## Crystals of the NiAs type: density of states near the Fermi level and Fermi velocity

We calculated the density of states near the Fermi level and Fermi velocity of 6 crystals of the NiAs type with LDA, using Quantum ESPRESSO 7.5. The table shows the results. The crystal structures had been relaxed with PBEsol before these calculations. The mean atomic mass was not calculated with the method above. It follows from the chemical formula.

```
crystal  DOS within 0.2 eV of the Fermi level (states/eV per atom)  mean Fermi velocity (×10⁵ m/s)  mean atomic mass (u)
CrSb                                                          0.64                             4.1                    87
AuSn                                                          0.32                            11.4                   158
WN                                                            0.40                             8.0                    99
ZrN                                                           0.38                             4.6                    53
MoN                                                           0.46                             7.0                    55
CrAs                                                          0.73                             3.1                    63
```

The density of states near the Fermi level ranges from 0.32 states/eV per atom for AuSn to 0.73 states/eV per atom for CrAs. Crystals with a higher density of states near the Fermi level mostly have a lower Fermi velocity. WN goes against this tendency: its density of states near the Fermi level is higher than that of ZrN (0.40 states/eV per atom against 0.38 states/eV per atom), yet its Fermi velocity is higher (8.0 ×10⁵ m/s against 4.6 ×10⁵ m/s).